## Table of shear modulus and transverse speed of sound: crystals that contain lead

Calculated with SevenNet-l3i5 in SevenNet 0.13.0: shear modulus and transverse speed of sound of 14 crystals that contain lead.

| crystal | shear modulus (GPa) | transverse speed of sound (km/s) |
|---|---|---|
| AlGa3Pb2O8 (P1) | 30.8 | 2.3 |
| CdPbO3 (R32) | 36.5 | 2.1 |
| Pb4SeS3 (P2/c) | 23.5 | 1.8 |
| Ca3La3Pb2 (R-3m) | 13.4 | 1.5 |
| MgCdPb2As4 (I-4) | 12.8 | 1.5 |
| SrPbS2O6 (Pm) | 21.2 | 2.1 |
| Mg3Pb3Se2S4 (Cm) | 24.3 | 2.1 |
| CaSn2Pb (P4/mmm) | 7.8 | 1.1 |
| Ba2PbBiO6 (C2/m) | 42.2 | 2.3 |
| MnAlPb (P4/nmm) | 31.6 | 1.9 |
| TiNbPb2O6 (R3m) | 54.2 | 2.6 |
| Sr2GePbO6 (Fm-3m) | 67.0 | 3.1 |
| LaAl2Pb2 (P-3m1) | 15.2 | 1.5 |
| Pb2SeS (C2/m) | 22.8 | 1.7 |

The table shows a tendency: a higher shear modulus goes mostly with a higher transverse speed of sound. The tendency does not always hold. For CdPbO3, the shear modulus is higher than for AlGa3Pb2O8 (36.5 GPa against 30.8 GPa), and still its transverse speed of sound is lower (2.1 km/s against 2.3 km/s).